## Crystals of space group I4_1/amd and their formation energy, band gap and mean nearest-neighbour distance

The table below lists 10 crystals of space group I4_1/amd with their formation energy, band gap and mean nearest-neighbour distance. All values were calculated with r2SCAN+rVV10 in the unnamed code.

| crystal | formation energy (eV/atom) | band gap (eV) | mean nearest-neighbour distance (Å) |
|---|---|---|---|
| MgHfN2 | −1.743 | 1.15 | 2.193 |
| HfCuN2 | −0.902 | 0.00 | 2.125 |
| TiB | −0.886 | 0.00 | 2.099 |
| MoB | −0.539 | 0.00 | 2.087 |
| Cu2PbO2 | −0.718 | 0.91 | 1.958 |
| TiO2 | −3.379 | 2.51 | 1.930 |
| NiO2 | −0.687 | 0.00 | 1.822 |
| LuVO4 | −3.295 | 3.32 | 1.792 |
| CaCrO4 | −2.564 | 2.57 | 1.759 |
| ZrSiO4 | −3.483 | 5.27 | 1.706 |

The largest mean nearest-neighbour distance in the table belongs to MgHfN2 (2.193 Å). The smallest mean nearest-neighbour distance belongs to ZrSiO4 (1.706 Å). If you compare pairs of crystals, the one with the larger mean nearest-neighbour distance mostly has the smaller band gap. Not every pair follows this. For MgHfN2 the mean nearest-neighbour distance is 2.193 Å and the band gap is 1.15 eV. For NiO2 they are 1.822 Å and 0.00 eV. So the larger mean nearest-neighbour distance here comes with the larger band gap.